For 6 hydrogen interstitials in crystals that contain chlorine, the gap between filled and empty levels and maximum atomic spin moment were calculated with PBEsol in GPAW. The values are collected in the following table.

| crystal | crystal structure | defect | gap between filled and empty levels (eV) | max. spin moment of an atom (μB) |
|---|---|---|---|---|
| CsCl | rock salt | H interstitial, cell of 33 atoms | 2.44 | 0.2 |
| K4NaCl5 | I4/m | H interstitial, cell of 31 atoms | 2.15 | 0.2 |
| LiCl | rock salt | H interstitial, cell of 33 atoms | 1.58 | 0.2 |
| Ba2BrClF2 | P4mm | H interstitial, cell of 25 atoms | 1.48 | 0.2 |
| Cs2NaAlCl6 | Fm-3m | H interstitial, cell of 31 atoms | 0.67 | 0.1 |
| BaHCl | P4/nmm | H interstitial, cell of 25 atoms | 0.18 | 0.1 |

The table shows a tendency for the maximum atomic spin moment to be larger in crystals whose gap between filled and empty levels is larger. Among these crystals, the H interstitial in CsCl has the largest gap between filled and empty levels, at 2.44 eV, and the H interstitial in BaHCl the smallest, at 0.18 eV.